For 14 crystals that contain oxygen, the band gaps were computed with LAK in VASP 6.6.1. The table shows them. These values rest on structures relaxed with PBEsol. For completeness: the mean atomic mass is derived from the formula alone.

| crystal | structure | mean atomic mass (u) | band gap (eV) |
|---|---|---|---|
| CaCrMoO6 | P312 | 32 | 0.000 |
| HfTiO4 | Pmn2_1 | 48 | 4.080 |
| ZrHf3O8 | P-42m | 63 | 5.139 |
| HfSiO4 | F-43m | 45 | 4.883 |
| Mg4Sb2O | I4/mmm | 51 | 0.551 |
| HfSn3O8 | P2/m | 55 | 2.589 |
| CoPdO2 | R-3m | 49 | 0.000 |
| LaCrAsO | P4/nmm | 70 | 0.000 |
| Sr2TiSnO6 | Fm-3m | 44 | 3.787 |
| KLiTa2O6 | R3 | 50 | 3.572 |
| WSiGe4O8 | P2/m | 45 | 0.000 |
| CaCdO2 | P4/mmm | 46 | 1.325 |
| BaSnO3 | cubic perovskite | 61 | 1.988 |
| GeO2 | Ima2 | 35 | 4.470 |

For the 4 crystals that contain hafnium, the band gap averages 4.173 eV. The remaining crystals average 1.569 eV. For this set, the band gap and the mean atomic mass appear unrelated. Some of these crystals exist only on paper, and calculations like these do not tell whether all of them can be made.